Computed volume per atom, elastic constant C33 and density of states near the Fermi level of selected crystals of four elements

Calculations with PBEsol in the unnamed plane-wave code supplied the volume per atom, elastic constant C33 and density of states near the Fermi level shown below for 14 crystals of four elements.

```
crystal,volume per atom (Å³),C33 (GPa),DOS within 0.2 eV of the Fermi level (states/eV per atom)
TaV2CN2 (P3m1),9.4,858,0.51
HfTi2TaN4 (I-4m2),10.2,664,0.41
TiNb2CN2 (P3m1),10.3,456,0.43
Ta2NbVC4 (P4/mmm),10.5,707,0.44
Zr2TaNbN4 (P-6m2),11.0,594,0.37
ZrHf2NbN4 (I-4m2),11.3,645,0.37
TaWMo2N2 (P4mm),11.9,535,0.35
SrCaTa2O6 (P4/mmm),12.8,421,0.23
TiTa3Al2C2 (P3m1),14.0,326,0.34
TiGaAgRu (I-4m2),14.8,236,0.61
NbAlCuAg (P4mm),15.0,186,0.30
LaNiBP (P4/nmm),16.0,224,0.35
Zr3Al3Cu2Rh (P-62m),16.5,189,0.80
ZnTlAsSe (R3m),26.5,93,0.03
```

No crystal in the table exceeds the elastic constant C33 of TaV2CN2, which is 858 GPa, and none falls below that of ZnTlAsSe, which is 93 GPa. Crystals with a larger volume per atom tend to have a lower elastic constant C33, although the relation is not strict. Compared with TiNb2CN2, ZrHf2NbN4 has the larger volume per atom (11.3 Å³ against 10.3 Å³) and yet the higher elastic constant C33 (645 GPa against 456 GPa).

These calculations say nothing about whether each crystal can be prepared, and some of them exist only on paper.